This table holds longitudinal speed of sound, Poisson's ratio and density for 9 crystals of space group Pm-3m, all calculated in SIESTA at the PBEsol level.

```json
[
  {"crystal": "K3AgBr4", "longitudinal speed of sound (km/s)": 3.05, "Poisson's ratio": 0.32, "density (g/cm³)": 3.6},
  {"crystal": "YRh3B", "longitudinal speed of sound (km/s)": 5.85, "Poisson's ratio": 0.29, "density (g/cm³)": 9.4},
  {"crystal": "La3AlGe", "longitudinal speed of sound (km/s)": 3.92, "Poisson's ratio": 0.28, "density (g/cm³)": 4.8},
  {"crystal": "Zn3PbS4", "longitudinal speed of sound (km/s)": 4.79, "Poisson's ratio": 0.27, "density (g/cm³)": 5.9},
  {"crystal": "Ca3SnSe4", "longitudinal speed of sound (km/s)": 4.69, "Poisson's ratio": 0.26, "density (g/cm³)": 4.4},
  {"crystal": "TiCr3N4", "longitudinal speed of sound (km/s)": 8.86, "Poisson's ratio": 0.25, "density (g/cm³)": 6.1},
  {"crystal": "Mg3ZnSe4", "longitudinal speed of sound (km/s)": 5.23, "Poisson's ratio": 0.23, "density (g/cm³)": 4.7},
  {"crystal": "Sc3InN4", "longitudinal speed of sound (km/s)": 8.53, "Poisson's ratio": 0.22, "density (g/cm³)": 5.5},
  {"crystal": "Sc3TlC", "longitudinal speed of sound (km/s)": 5.89, "Poisson's ratio": 0.17, "density (g/cm³)": 6.4}
]
```

At the top of the density range is YRh3B with 9.4 g/cm³. At the bottom is K3AgBr4 with 3.6 g/cm³. The table shows a tendency for longitudinal speed of sound to follow density. Crystals with a higher density mostly have a higher longitudinal speed of sound. The tendency does not hold for YRh3B and TiCr3N4. Despite a higher density (9.4 g/cm³ against 6.1 g/cm³), YRh3B has a lower longitudinal speed of sound, 5.85 km/s against 8.86 km/s.